# Computed maximum shift of a host atom and outward shift of the neighbours, point defects in crystals that contain antimony

Calculations with LDA in VASP gave the maximum shift of a host atom and outward shift of the neighbours of the 17 point defects in crystals that contain antimony in this table.

```
crystal     crystal structure                                                                                          defect  max. shift of a host atom (Å)  mean outward shift of neighbours (Å)
HgPd2Sb               Heusler                                                             Pd-on-Hg antisite, cell of 32 atoms                           0.09                                   0.0
BiSbTe2                  P3m1                                               Te-on-Sb antisite (site 3 of 3), cell of 36 atoms                           0.10                                   0.1
KMgSb                  P4/nmm                                                                    Mg vacancy, cell of 23 atoms                           0.11                                   0.0
Ga5InSbP5                P3m1                                                P-on-Ga antisite (site 4 of 5), cell of 36 atoms                           0.13                                   0.0
BiSbTeSe2                   –                              Se-on-Te antisite (next to 2 Bi and 4 Sb), sheet, cell of 20 atoms                           0.14                                  -0.1
In2SbP                  P-4m2                                                              In-on-P antisite, cell of 32 atoms                           0.21                                   0.2
Al5SbAs3P                 R3m                                                     Al vacancy (next to 4 As), cell of 39 atoms                           0.25                                  -0.2
Bi3SbSe6                    –                                               Bi vacancy (site 2 of 3), sheet, cell of 19 atoms                           0.29                                  -0.1
SbAsTe2S                    –                                        Sb-on-Te antisite (3-fold site), sheet, cell of 35 atoms                           0.31                                  -0.2
BiSb3Te6                    –                                        Te-on-Sb antisite (site 1 of 3), sheet, cell of 20 atoms                           0.33                                   0.1
Al4SbAs2P                 R3m                                                      As vacancy (site 1 of 2), cell of 31 atoms                           0.42                                  -0.3
BiSbTe3                     –                                                      Te-on-Bi antisite, sheet, cell of 20 atoms                           0.43                                   0.0
Al2SbAs                   R3m  Al vacancy (next to 1 As and 3 Sb), +1.5% biaxial strain in the (0001) plane, cell of 51 atoms                           0.44                                  -0.4
Ga6Sb5As                 P3m1                                                      Sb vacancy (site 1 of 5), cell of 35 atoms                           0.59                                  -0.4
Al3Sb2As                 Imm2                                                                    Sb vacancy, cell of 29 atoms                           0.69                                  -0.3
AlGaSbAs                   Pm                                                      Sb vacancy (site 2 of 2), cell of 31 atoms                           0.94                                  -0.3
Al2GaSbAs2               P3m1                                            As vacancy (next to 1 Al and 3 Ga), cell of 23 atoms                           1.29                                  -0.5
```

The As vacancy in Al2GaSbAs2 has the largest maximum shift of a host atom in the table, 1.29 Å. The Pd-on-Hg antisite in HgPd2Sb has the smallest maximum shift of a host atom, 0.09 Å. Crystals with a larger maximum shift of a host atom mostly have a smaller outward shift of the neighbours. The Te-on-Sb antisite in BiSb3Te6 and the Se-on-Te antisite in BiSbTeSe2 go against it. Although the maximum shift of a host atom of the Te-on-Sb antisite in BiSb3Te6 (0.33 Å) is larger than that of the Se-on-Te antisite in BiSbTeSe2 (0.14 Å), its outward shift of the neighbours (0.1 Å) is larger than the -0.1 Å of the Se-on-Te antisite in BiSbTeSe2. The tendency fails for the Te-on-Bi antisite in BiSbTe3 and the Al vacancy in Al5SbAs3P too. With 0.43 Å against 0.25 Å, the maximum shift of a host atom of the Te-on-Bi antisite in BiSbTe3 is larger, yet its outward shift of the neighbours, 0.0 Å, is larger than the -0.2 Å found for the Al vacancy in Al5SbAs3P. The mean maximum shift of a host atom is 0.74 Å among the 4 crystals that contain gallium and 0.29 Å among the rest.